Effective hole mass, effective electron mass and band gap for a set of crystals that contain gallium

The table below lists the effective hole mass, effective electron mass and band gap of 8 crystals that contain gallium, as calculated with r2SCAN in VASP. The mean atomic mass is included for reference. It is fixed by the formula and does not come from the calculations.

| crystal | structure | mean atomic mass (u) | hole mass (mₑ) | electron mass (mₑ) | band gap (eV) |
|---|---|---|---|---|---|
| GaIn3N4 | Pm | 58.8 | 0.14 | 0.048 | 0.4 |
| YAlGa6N8 | C2/m | 40.4 | 0.44 | 0.217 | 0.6 |
| ZrGaAu | half-Heusler | 119.3 | 0.56 | 0.447 | 0.8 |
| La2Sc2Ga2InN7 | Imm2 | 51.4 | 0.80 | 0.823 | 0.9 |
| Ga3As2P | Cmc2_1 | 65.0 | 0.19 | 0.161 | 1.3 |
| Ga2AsP | R3m | 61.3 | 0.17 | 0.126 | 1.4 |
| Al3Ga2In3As2P6 | P1 | 56.3 | 0.32 | 0.196 | 1.5 |
| MgGa2O4 | Imma | 32.5 | 0.95 | 0.283 | 3.4 |

Crystals with a larger effective hole mass are generally found to have a larger effective electron mass as well, although the trend is not followed in every case. An exception to this is found in MgGa2O4 and ZrGaAu. The effective hole mass of MgGa2O4 is larger (0.95 mₑ against 0.56 mₑ), yet its effective electron mass is smaller, at 0.283 mₑ compared with 0.447 mₑ. Averaged over the 3 crystals that contain phosphorus, the effective hole mass comes to 0.23 mₑ, against 0.58 mₑ for the crystals that do not.